For 6 crystals of space group I-4 I computed the volume per atom, formation energy and density with PET-MAD-S 1.6 in UPET. The table gives the results. Unlike the other columns, the mean atomic mass follows directly from the formula.

```
crystal	volume per atom (Å³)	mean atomic mass (u)	formation energy (eV/atom)	density (g/cm³)
LiZnPS4	21.417	33	-0.8294	2.564
LiZnPSe4	24.951	60	-0.6273	3.985
ZnAg2GeS4	21.487	60	-0.5128	4.656
Cu2HgSnS4	21.320	72	-0.4036	5.594
SiSnPb2P4	25.346	86	0.0315	5.611
LiZnPTe4	31.487	88	-0.3263	4.623
```

At the top of the range in formation energy is SiSnPb2P4 with 0.0315 eV/atom, at the bottom LiZnPS4 with -0.8294 eV/atom. Most crystals with a higher formation energy also have a higher mean atomic mass. SiSnPb2P4 and LiZnPTe4 go against this. SiSnPb2P4 has the higher formation energy of the two (0.0315 eV/atom against -0.3263 eV/atom), but its mean atomic mass of 86 u is lower than the 88 u of LiZnPTe4. The series LiZnPS4 -0.8294 eV/atom, LiZnPSe4 -0.6273 eV/atom, LiZnPTe4 -0.3263 eV/atom changes a single element down its group, and the formation energy rises step by step.